Density and effective hole mass of crystals of three elements

Using SCAN as implemented in VASP, the density and effective hole mass of 8 crystals of three elements were calculated. The results are shown below.

```
crystal   structure  density (g/cm³)  hole mass (mₑ)
TaSbO5         Amm2              6.7           1.810
Al2SbAs      Pmn2_1              4.0           0.331
InCuO2     P6_3/mmc              6.4           2.825
TiSiO4       Pmn2_1              4.3           1.675
Al5Sb2P3        R3m              3.3           0.259
Mg6Sb3As       R-3m              3.6           0.363
CsInCl3       Fm-3m              3.6           0.711
Al4InP5         R3m              2.9           0.386
```

The effective hole mass and the density tend to rise together: a larger effective hole mass usually comes with a higher density. For Al4InP5 (effective hole mass 0.386 mₑ, density 2.9 g/cm³) and Al2SbAs (effective hole mass 0.331 mₑ, density 4.0 g/cm³), the tendency fails: the larger effective hole mass belongs to Al4InP5, yet its density is lower. Of all entries, Al5Sb2P3 has the smallest effective hole mass at 0.259 mₑ, and InCuO2 the largest at 2.825 mₑ. Averaged over the 3 crystals that contain oxygen, the effective hole mass is 2.103 mₑ, compared with 0.410 mₑ for the rest.